The following table summarises the mean nearest-neighbour distance and band gap obtained so far for 12 sheets that contain sulfur. Every value comes from a calculation with PBEsol, run in GPAW.

| crystal | mean nearest-neighbour distance (Å) | band gap (eV) |
|---|---|---|
| WMo2SeS5 | 2.4059 | 1.7 |
| Mo4Se5S3 | 2.4406 | 1.6 |
| GeSn3Se3S5 | 2.5373 | 0.6 |
| Ge3Sb6Te9Se2S | 2.8960 | 0.2 |
| TaWMoS6 | 2.4028 | 0.0 |
| WSnSeS3 | 2.4526 | 0.0 |
| HfTi3Se6S2 | 2.4999 | 0.0 |
| ReWSe3S | 2.4564 | 0.0 |
| NbWS4 | 2.4108 | 0.0 |
| VSnS4 | 2.4006 | 0.0 |
| NbWTeS3 | 2.4668 | 0.0 |
| TaSnS4 | 2.4804 | 0.0 |

The largest mean nearest-neighbour distance in the table belongs to Ge3Sb6Te9Se2S (2.8960 Å), and the smallest to VSnS4 (2.4006 Å). Within this set, the band gap does not follow the mean nearest-neighbour distance in any recognisable way. Although the mean nearest-neighbour distance of Mo4Se5S3 (2.4406 Å) is very close to that of WSnSeS3 (2.4526 Å), the two differ clearly in band gap, with 1.6 eV against 0.0 eV.